**Results for crystals that contain aluminium: Poisson's ratio and transverse speed of sound**

Calculated values of Poisson's ratio and transverse speed of sound follow for 12 crystals that contain aluminium. Method: SevenNet-0. Program: SevenNet 0.13.0. Mean atomic mass is taken from the formula rather than calculated.

```
crystal,structure,Poisson's ratio,mean atomic mass (u),transverse speed of sound (km/s)
LaYAl2O6,P4/mmm,0.26,37.8,4.3
La2LuAlO6,Pm,0.33,57.6,2.6
La2ScAlO6,R-3,0.37,44.6,2.8
NaLiAl2O4,C222_1,0.28,18.5,4.0
Ti6AlSn,P-3m1,0.42,54.1,1.8
AlIn3Tl2Sb6,C222,0.37,125.9,1.4
Al2RuMo5,P-4m2,0.36,79.3,3.0
AlGa2Sb3,P3m1,0.33,88.6,1.8
Al3NiCu,P3m1,0.38,40.6,2.7
CaZrAl2O6,P4/mmm,0.26,28.1,4.9
Al2Co,CdI2 type,0.42,37.6,2.5
Al5CoCuPt2Ir,Pm,0.45,84.0,1.3
```

Of the crystals listed, CaZrAl2O6 has the highest transverse speed of sound (4.9 km/s). The lowest belongs to Al5CoCuPt2Ir (1.3 km/s). As a rule, though with exceptions, a crystal with a higher transverse speed of sound here has a lower Poisson's ratio. Not every pair follows the tendency. Al3NiCu has a higher transverse speed of sound than AlGa2Sb3 (2.7 km/s and 1.8 km/s), but its Poisson's ratio is higher (0.38 and 0.33). A further exception is Al2Co against AlIn3Tl2Sb6. Its transverse speed of sound is higher, 2.5 km/s to 1.4 km/s, but its Poisson's ratio, 0.42, is higher than the 0.37 of AlIn3Tl2Sb6. Mean transverse speed of sound: 3.7 km/s for the 5 crystals that contain oxygen, 2.1 km/s for the rest.